For 16 iridium vacancies, the outward shift of the neighbours and defect formation energy given below were computed with VASP 6.6.1 at the r2SCAN level.

| crystal | crystal structure | defect | mean outward shift of neighbours (Å) | defect formation energy (eV) |
|---|---|---|---|---|
| IrO2 | – | Ir vacancy, sheet, cell of 35 atoms | 0.37 | -1.0 |
| Ir2RuWO8 | Cmm2 | Ir vacancy (site 2 of 2), cell of 23 atoms | 0.14 | 1.2 |
| Sc4Ir7Si6 | Im-3m | Ir vacancy (6-fold site), cell of 33 atoms | 0.10 | 5.8 |
| Ir2P | antifluorite | Ir vacancy, cell of 23 atoms | 0.01 | 0.8 |
| HfIr3 | Cu3Au type | Ir vacancy, cell of 31 atoms | -0.01 | 1.9 |
| LaIrSi3 | I4mm | Ir vacancy, cell of 24 atoms | -0.02 | 4.0 |
| Be2AlGaIr4 | R-3m | Ir vacancy (next to 1 Al, 4 Be and 3 Ga), cell of 31 atoms | -0.03 | 2.1 |
| PtIr7 | Cmmm | Ir vacancy (site 3 of 4), cell of 31 atoms | -0.03 | 1.6 |
| LuIr | CsCl type | Ir vacancy, cell of 31 atoms | -0.03 | 1.6 |
| CuIr | P4/mmm | Ir vacancy, cell of 31 atoms | -0.03 | 0.9 |
| Ir | fcc | Ir vacancy, cell of 26 atoms | -0.03 | 2.2 |
| IrRe3 | I4/mmm | Ir vacancy, cell of 31 atoms | -0.05 | 3.2 |
| PtIrMo6 | Pm-3 | Ir vacancy, cell of 31 atoms | -0.07 | 3.2 |
| Al3Cu3Ir2 | P3m1 | Ir vacancy (next to 4 Al and 7 Cu), cell of 31 atoms | -0.09 | 1.6 |
| AlIr | CsCl type | Ir vacancy, cell of 31 atoms | -0.12 | 1.3 |
| TiIrSi2 | Pmc2_1 | Ir vacancy, cell of 31 atoms | -0.15 | 1.8 |

The outward shift of the neighbours ranges from -0.15 Å for the Ir vacancy in TiIrSi2 to 0.37 Å for the Ir vacancy in IrO2. No consistent trend connects the outward shift of the neighbours with the defect formation energy in the present data. Defect energies are reported for neutral defects, with atoms exchanged against the pure elements.